Computed minimum direct gaps for crystals of space group P3m1 that contain nitrogen

For 10 crystals of space group P3m1 that contain nitrogen, the minimum direct gaps were calculated with PBEsol, using FLEUR, and are collected in the table. The geometries used here were obtained from an earlier relaxation with PBE. No calculation is involved in the mean atomic mass, which is fixed by the formula.

```json
[
  {"crystal": "ScBN2", "minimum direct gap (eV)": 2.038, "mean atomic mass (u)": 20.95},
  {"crystal": "ScAlN2", "minimum direct gap (eV)": 3.115, "mean atomic mass (u)": 24.99},
  {"crystal": "Al2GaN3", "minimum direct gap (eV)": 2.783, "mean atomic mass (u)": 27.62},
  {"crystal": "YAl2GaN4", "minimum direct gap (eV)": 2.356, "mean atomic mass (u)": 33.58},
  {"crystal": "AlGa2N3", "minimum direct gap (eV)": 2.103, "mean atomic mass (u)": 34.74},
  {"crystal": "ScGaN2", "minimum direct gap (eV)": 2.132, "mean atomic mass (u)": 35.67},
  {"crystal": "Y3Al3Ga2N8", "minimum direct gap (eV)": 1.824, "mean atomic mass (u)": 37.45},
  {"crystal": "InBN2", "minimum direct gap (eV)": 0.764, "mean atomic mass (u)": 38.41},
  {"crystal": "ScInN2", "minimum direct gap (eV)": 0.817, "mean atomic mass (u)": 46.95},
  {"crystal": "GaInN2", "minimum direct gap (eV)": 0.175, "mean atomic mass (u)": 53.14}
]
```

The minimum direct gap ranges from 0.175 eV for GaInN2 to 3.115 eV for ScAlN2. In general, the minimum direct gap is smaller where the mean atomic mass is higher. One exception is given by YAl2GaN4 and ScBN2, with values of mean atomic mass of 33.58 u and 20.95 u and values of minimum direct gap of 2.356 eV and 2.038 eV. Here the crystal with the higher mean atomic mass, YAl2GaN4, has the larger minimum direct gap. No monotonic trend in minimum direct gap is found down the group in the series ScBN2 2.038 eV, ScAlN2 3.115 eV, ScGaN2 2.132 eV, ScInN2 0.817 eV, in which only one element is varied.